**Table of substitution energy and distance to the site's neighbours for bromine-doped crystals**

Calculations with PBEsol in GPAW 26.7.0 provide the substitution energy and distance to the site's neighbours of 9 bromine-doped crystals, which are given in the table below.

| crystal | crystal structure | defect | substitution energy (eV) | mean distance to neighbours (Å) |
|---|---|---|---|---|
| CdPbTe2 | R-3m | Br-doped, cell of 28 atoms | -0.85 | 3.21 |
| GeSb2Te3Se | – | Br-doped, sheet, cell of 28 atoms | -0.32 | 2.89 |
| SnTe | rock salt | Br-doped, cell of 32 atoms | -0.03 | 3.20 |
| Cu2ZnSnSe4 | I-42m | Br-doped, cell of 32 atoms | 0.25 | 2.68 |
| MoTeS | – | Br-doped, sheet, cell of 36 atoms | 0.45 | 2.59 |
| ZnCdSeS | P3m1 | Br-doped, cell of 36 atoms | 0.58 | 2.76 |
| LiGaSe2 | Pna2_1 | Br-doped, cell of 32 atoms | 0.76 | 2.65 |
| MoS2 | – | Br-doped, sheet, cell of 36 atoms | 1.65 | 2.64 |
| Nb2PC | P6_3/mmc | Br-doped, cell of 32 atoms | 2.12 | 2.69 |

The substitution energy is highest for Br-doped Nb2PC, at 2.12 eV, and lowest for Br-doped CdPbTe2, at -0.85 eV. As the distance to the site's neighbours increases, the substitution energy mostly decreases.

Not every pair follows this pattern. For Br-doped Nb2PC the distance to the site's neighbours is 2.69 Å and for Br-doped MoTeS it is 2.59 Å, so Br-doped Nb2PC has the larger distance to the site's neighbours, yet the substitution energy of Br-doped Nb2PC, 2.12 eV, is higher than the 0.45 eV of Br-doped MoTeS. The 4 crystals that contain tellurium have a mean substitution energy of -0.19 eV, while the others have one of 1.07 eV. The distance to the site's neighbours of Br-doped Cu2ZnSnSe4, 2.68 Å, lies close to that of Br-doped Nb2PC, 2.69 Å. The substitution energy, however, is 0.25 eV for Br-doped Cu2ZnSnSe4 and 2.12 eV for Br-doped Nb2PC. The energies listed are for neutral defects, where atoms are exchanged with the pure elements.